Below are 19 crystals that contain lithium, each with its elastic constant C12, Grüneisen parameter, heat capacity at 300 K and shear modulus as calculated with PBEsol in Quantum ESPRESSO.

| crystal | C12 (GPa) | Grüneisen parameter at 300 K | isobaric heat capacity at 300 K (J/(K·mol of atoms)) | shear modulus (GPa) |
|---|---|---|---|---|
| Na2LiPb (F-43m) | 17 | 1.4 | 25.5 | 8.86 |
| LiCl (rock salt) | 21 | 1.9 | 24.6 | 23.71 |
| LiGa2Pd (Heusler) | 94 | 2.0 | 23.9 | 33.61 |
| LiMgCdPd (F-43m) | 71 | 1.7 | 23.8 | 27.53 |
| LiCdAs (half-Heusler) | 35 | 1.3 | 23.8 | 32.09 |
| RbLiS (P4/nmm) | 13 | 1.4 | 23.6 | 16.77 |
| Li2InAu (F-43m) | 58 | 1.7 | 23.6 | 22.66 |
| Li2MgIn (Heusler) | 27 | 1.5 | 23.4 | 23.54 |
| LiZnCu2 (Heusler) | 100 | 1.9 | 23.3 | 29.62 |
| LiGa (Fd-3m) | 38 | 1.5 | 23.2 | 32.25 |
| Li2GaAu (F-43m) | 62 | 1.7 | 23.1 | 32.11 |
| LiInSi (half-Heusler) | 30 | 1.3 | 22.8 | 43.91 |
| LiPd2Si (Heusler) | 146 | 2.2 | 22.8 | 46.96 |
| Li2InRh (F-43m) | 73 | 1.4 | 22.7 | 27.73 |
| Li2GaRh (F-43m) | 80 | 1.4 | 22.1 | 39.32 |
| LiAl2Ru (Heusler) | 111 | 1.5 | 21.8 | 64.63 |
| LiBeAs (P4/nmm) | 6 | 1.3 | 21.5 | 36.86 |
| LiF (rock salt) | 46 | 1.7 | 21.3 | 52.35 |
| LiNbO3 (R-3) | 108 | 1.7 | 19.6 | 39.61 |

LiAl2Ru has the highest shear modulus in the table, at 64.63 GPa, and Na2LiPb the lowest, at 8.86 GPa. Ranking the crystals by shear modulus and by heat capacity at 300 K gives broadly opposite orders, with a higher shear modulus usually meaning a lower heat capacity at 300 K. The tendency does not hold between LiGa2Pd and Li2MgIn: the shear modulus is 33.61 GPa for LiGa2Pd and 23.54 GPa for Li2MgIn, but the heat capacity at 300 K is 23.9 J/(K·mol of atoms) for LiGa2Pd and 23.4 J/(K·mol of atoms) for Li2MgIn, so LiGa2Pd has the higher heat capacity at 300 K.